**Shear modulus, elastic constant C13 and bulk modulus of crystals of space group P-6m2 that contain carbon**

We calculated the shear modulus, elastic constant C13 and bulk modulus of 12 crystals of space group P-6m2 that contain carbon with PET-MAD-S 1.6. The runs were done in UPET. The table shows the results.

| crystal | shear modulus (GPa) | C13 (GPa) | bulk modulus (GPa) |
|---|---|---|---|
| Na2AlBC2 | 37.75 | 0 | 99.37 |
| Li6SeC | 18.37 | 5 | 35.38 |
| NaIn2TlC2 | 22.11 | 13 | 46.13 |
| LiIn2TlC2 | 15.61 | 14 | 33.28 |
| KIn2TlC2 | 26.42 | 16 | 48.83 |
| Ca2Y2P2C | 23.01 | 27 | 62.73 |
| InTl3C3 | 27.32 | 32 | 68.35 |
| MgZr4GeC2 | 60.39 | 48 | 96.29 |
| MgTi4InC2 | 77.40 | 50 | 108.97 |
| Zr4HgGeC2 | 65.52 | 70 | 115.44 |
| TaNb6C7 | 76.48 | 72 | 227.09 |
| HfRuWC | 106.68 | 168 | 245.75 |

Crystals with a higher shear modulus mostly have a higher elastic constant C13. One exception is Na2AlBC2. It has a higher shear modulus than LiIn2TlC2 (37.75 GPa against 15.61 GPa), but a lower elastic constant C13 (0 GPa against 14 GPa).